Crystals that contain potassium: band gap and net spin moment per atom

Listed below are 11 crystals that contain potassium together with their band gap and net spin moment per atom, as obtained from calculations with PBEsol in the unnamed plane-wave code.

```
crystal     structure  band gap (eV)  net moment per atom (μB)
KNaFeF4          I4mm          0.323                      0.00
KNaMnF4          I4mm          1.580                      0.00
KLaMoO4        P4/nmm          0.000                      0.16
KMnCoAs2        I-4m2          0.000                      0.29
K4Na2MnCl8     I4/mmm          2.426                      0.33
K2Na4MnCl8     I4/mmm          2.358                      0.33
K6MnO4         P6_3mc          0.000                      0.45
KCrSbO3          Imm2          0.000                      0.47
KHf2FeO6         Amm2          0.523                      0.50
KZr2FeO6         Amm2          0.587                      0.50
K2CoSe2          Ibam          0.000                      0.60
```

Knowledge of the net spin moment per atom of a crystal in this table gives little indication of its band gap. For the rest of the table the mean band gap is 0.159 eV, whereas for the 4 crystals that contain sodium it is 1.672 eV.

Band gaps from PBEsol generally fall short of measured band gaps.